The table lists the Young's modulus, volume per atom, Poisson's ratio and transverse speed of sound of 21 crystals that contain silicon. All values were calculated with PET-OMat-S in UPET 0.3.1.

\begin{tabular}{lrrrr}
\hline
crystal & Young's modulus (GPa) & volume per atom (Å³) & Poisson's ratio & transverse speed of sound (km/s) \\
\hline
Si3Sb4 (P6\_3/m) & 25.8 & 32.968 & 0.38 & 1.506 \\
Co5Ni3SiGe3 (P3m1) & 90.3 & 11.522 & 0.41 & 1.929 \\
TiMoSi (P3m1) & 81.8 & 16.122 & 0.40 & 2.224 \\
Hf2TiNiSi4 (Pm) & 116.9 & 15.746 & 0.33 & 2.408 \\
TiTaV2Si4 (Pmm2) & 120.5 & 14.415 & 0.37 & 2.622 \\
SiGe4C (Cm) & 86.3 & 19.528 & 0.27 & 2.695 \\
ZnFe6Si (R-3m) & 146.4 & 11.253 & 0.27 & 2.699 \\
NiPdPt2Ir4Si8 (Cm) & 213.9 & 14.519 & 0.31 & 2.716 \\
CoIrSi2 (P2\_1) & 215.6 & 12.316 & 0.35 & 2.773 \\
HfMoSi (Ima2) & 213.4 & 16.477 & 0.29 & 2.849 \\
Si6SnPb (R3m) & 92.5 & 24.267 & 0.26 & 2.943 \\
TaNbSi2 (Immm) & 199.0 & 15.928 & 0.30 & 2.984 \\
Li2MgSiS4 (Pmn2\_1) & 46.5 & 20.470 & 0.31 & 2.998 \\
Ni7RuSi4 (C2/m) & 195.9 & 11.291 & 0.34 & 3.089 \\
ZnNiSi2O6 (C2/c) & 138.8 & 11.251 & 0.24 & 3.699 \\
TiSiS4 (I4\_1/amd) & 103.6 & 19.687 & 0.28 & 3.751 \\
W2MoSi4Ge2 (Fmm2) & 345.3 & 14.219 & 0.20 & 3.917 \\
Sc3AlSi (Pm-3m) & 98.4 & 24.665 & 0.23 & 3.957 \\
Zr2SiC3 (Cm) & 234.8 & 12.380 & 0.27 & 4.095 \\
Zn2SiGeN4 (Pc) & 261.8 & 11.145 & 0.25 & 4.419 \\
NaLiSi4N6 (Cm) & 287.7 & 10.401 & 0.21 & 6.276 \\
\hline
\end{tabular}

In most cases, the Poisson's ratio is lower where the transverse speed of sound is higher. This is a tendency, not a rule. Ni7RuSi4 is an exception. Its transverse speed of sound is higher than that of SiGe4C (3.089 km/s against 2.695 km/s). Yet its Poisson's ratio is higher: 0.34 against 0.27. 4 crystals in the table contain titanium. Their mean Poisson's ratio is 0.35, against 0.29 for the rest.